The table below covers 8 crystals that contain caesium. The band gap and effective electron mass in it were calculated with rSCAN, using Quantum ESPRESSO. We took the structures as relaxed with r2SCAN and then ran the calculations on them. Keep in mind that the mean atomic mass comes from the formula, not from the calculations.

| crystal | band gap (eV) | electron mass (mₑ) | mean atomic mass (u) |
|---|---|---|---|
| CsNbO3 (Amm2) | 4.127 | 1.43 | 55 |
| Cs3NaH4 (Pmmm) | 1.992 | 0.49 | 53 |
| Cs3YBr6 (Fm-3m) | 4.599 | 0.40 | 97 |
| CsAgCl2 (P-3m1) | 3.084 | 0.36 | 78 |
| Cs2PtC2 (P-3m1) | 1.300 | 0.33 | 97 |
| CsKPtC2 (P2/m) | 0.731 | 0.25 | 78 |
| CsRbCd2Br6 (Fm-3m) | 1.155 | 0.17 | 92 |
| CsCdBr3 (cubic perovskite) | 1.130 | 0.17 | 97 |

Among these crystals, Cs3YBr6 has the largest band gap, 4.599 eV, while CsKPtC2 has the smallest, 0.731 eV. If you sort by effective electron mass, you'll see that the band gap mostly goes up along with it, so a larger effective electron mass tends to come with a larger band gap. Against the trend, CsKPtC2 has a larger effective electron mass than CsRbCd2Br6, 0.25 mₑ against 0.17 mₑ, and a band gap that is smaller, 0.731 eV against 1.155 eV.